## The elastic constant C13, mean nearest-neighbour distance, longitudinal speed of sound and elastic constant C12 of crystals that contain bismuth

Calculations with PET-MAD-S 1.6 in UPET give the elastic constant C13, mean nearest-neighbour distance, longitudinal speed of sound and elastic constant C12 for each of the 16 crystals that contain bismuth in the table.

```
crystal,C13 (GPa),mean nearest-neighbour distance (Å),longitudinal speed of sound (km/s),C12 (GPa)
BaBi2 (P6/mmm),9.60,3.3946,2.295,44
La2BiTe (I4_1/amd),14.60,3.2776,3.263,14
Ca2Bi (I4/mmm),13.92,3.2698,3.637,13
BaLiBi (P-6m2),8.66,3.1353,2.952,12
Zr5Bi4 (P6_3/mcm),57.77,2.9897,3.831,72
BaHfBiAs (R3m),38.23,2.9617,3.580,24
Ca2BiCl (P3m1),19.60,2.9001,2.873,16
Y2PdPtBi2 (R3m),63.49,2.8841,3.759,67
Ag3Bi2AsSe6 (P-3m1),47.20,2.8533,3.401,47
AlInBi2 (R3m),21.96,2.7957,3.230,27
Ga2InBi3 (P3m1),19.87,2.7758,3.087,24
LiBiBr6 (R-3),11.34,2.7179,2.000,8
LiIn2BiSe2 (I-4m2),25.96,2.6492,3.169,21
InBiN2 (P4/mmm),96.42,2.4485,5.153,94
K2TaBiO6 (P4/mmm),35.78,2.1818,6.481,46
Li2NbBiO6 (R3),81.71,1.9640,6.113,56
```

Crystals with a higher elastic constant C12 tend to have a higher elastic constant C13 as well, though not without exception. The trend does not hold for BaBi2 and Ca2BiCl. Although BaBi2 has the higher elastic constant C12, 44 GPa compared with 16 GPa, its elastic constant C13 of 9.60 GPa is lower than that of Ca2BiCl, 19.60 GPa. The elastic constant C12 ranges from 8 GPa for LiBiBr6 to 94 GPa for InBiN2.